Results for crystals of three elements: elastic constant C33 and Fermi velocity

In the table below are the elastic constant C33 and Fermi velocity of 9 crystals of three elements. These values were not taken from elsewhere but calculated by us with r2SCAN in the unnamed code.

```
crystal  structure  C33 (GPa)  mean Fermi velocity (×10⁵ m/s)
HfTiB2      P4/mmm      398.7                            6.53
NiAgRu2     P4/mmm      273.2                            3.38
ZrNbC2       P-3m1      512.4                            5.58
In2AsP        R-3m      115.7                            6.83
TiWC2       P4/mmm      783.9                            7.32
AlCuRu2      I-4m2      274.8                            2.73
Al2CuAu       P3m1      226.4                            8.90
PtRhMo2       P4mm      405.2                            5.05
PtRhIr2     I4/mmm      496.7                            4.55
```

The elastic constant C33 ranges from 115.7 GPa for In2AsP up to 783.9 GPa for TiWC2. Knowing the elastic constant C33 of a crystal in this table tells us little about its Fermi velocity.